Table of density of states near the Fermi level and density for crystals that contain hydrogen

For 11 crystals that contain hydrogen we calculated density of states near the Fermi level and density with r2SCAN+rVV10, using VASP, and collected the results in the table. Mean atomic masses are listed for reference. They follow from the formula alone.

```
crystal           DOS within 0.2 eV of the Fermi level (states/eV per atom)  mean atomic mass (u)  density (g/cm³)
TlAuH4 (Cmmm)                                                         0.078                 67.56              8.7
BaGa2H2 (P-3m1)                                                       0.042                 55.76              5.4
YAuH4 (Cmmm)                                                          0.073                 48.32              7.4
GaAuH4 (Cmmm)                                                         0.008                 45.12              6.7
AlAuH4 (Cmmm)                                                         0.008                 38.00              5.8
CoH2O2 (P-3m1)                                                        1.021                 18.59              4.1
TiH2 (I4/mmm)                                                         0.320                 16.63              3.9
HS (rock salt)                                                        0.444                 16.53              2.9
HS (wurtzite)                                                         0.450                 16.53              2.1
HS (zinc blende)                                                      0.492                 16.53              2.6
GeH4 (Cmcm)                                                           0.125                 15.33              3.0
```

Of the crystals in the table, 4 contain gold. Their mean density of states near the Fermi level is 0.042 states/eV per atom, and that of the others is 0.413 states/eV per atom. In most pairs, the crystal with the higher density has the lower density of states near the Fermi level. An exception appears with TlAuH4 (density 8.7 g/cm³, density of states near the Fermi level 0.078 states/eV per atom) and AlAuH4 (density 5.8 g/cm³, density of states near the Fermi level 0.008 states/eV per atom): the crystal with the higher density, TlAuH4, has the higher density of states near the Fermi level.